For this part of the report, 14 crystals that contain cobalt were calculated with PBE in VASP, and their maximum atomic spin moment and volume per atom are given in the table.

```
crystal,structure,max. spin moment of an atom (μB),volume per atom (Å³)
Ba2CoSi3,Fddd,1.05,24.9
CoSn3,P4_2/mnm,0.71,22.8
La3Mn2Ga6Co7,Cmmm,2.83,16.1
BaCo6Ni3As5,P6_3/mmc,0.22,14.7
YCo2Si,P6_3/mmc,0.00,14.4
GdCo5,P6/mmm,6.63,13.9
CoRu3Si6,P-4c2,0.00,13.6
CoNiPd2,P-6m2,1.99,13.4
SrCr2Co6P5,Pmmn,1.22,12.8
Ca2Mn5Co12,R-3m,1.32,12.7
CoCu6Pt,P-6m2,1.58,12.5
CoSi,Pnma,0.29,11.6
Ta2CrCo5B2,P4/mbm,2.23,11.0
Zn6Co11B6,Pmmm,0.00,10.0
```

Splitting the table into the 4 crystals that contain silicon and the rest gave a mean maximum atomic spin moment of 0.34 μB for the first group and 1.87 μB for the second. Sorting the crystals by volume per atom did not bring them into any recognisable order of maximum atomic spin moment.